The table below lists the maximum atomic spin moment and maximum gap near the Fermi level of 8 point defects in crystals that contain oxygen, calculated with DSH in the unnamed code. The crystal structures were relaxed beforehand with a different method, r2SCAN.

```
crystal  crystal structure                      defect  max. spin moment of an atom (μB)  max. gap near the Fermi level (eV)
WO3                 P6/mmm  Mn-doped, cell of 24 atoms                             2.652                                 0.7
LiNbO3                 R3c  Ru-doped, cell of 40 atoms                             1.874                                 4.2
ZrO2                Pca2_1                    12.5% Ca                             0.719                                 3.1
MgO2                  Pa-3  Br-doped, cell of 48 atoms                             0.677                                 6.0
SrSc2O4               Cmcm   K-doped, cell of 42 atoms                             0.518                                 3.1
ScTaO4                P2/c                      25% Hf                             0.437                                 5.2
Ag2SO3              P2_1/c  Sb-doped, cell of 48 atoms                             0.249                                 2.9
TiZnO3                 R3c  Bi-doped, cell of 40 atoms                             0.161                                 1.7
```

Comparing the maximum gap near the Fermi level with the maximum atomic spin moment, there is no clear relation between them for this set of crystals. The maximum gap near the Fermi level ranges from 0.7 eV for Mn-doped WO3 to 6.0 eV for Br-doped MgO2.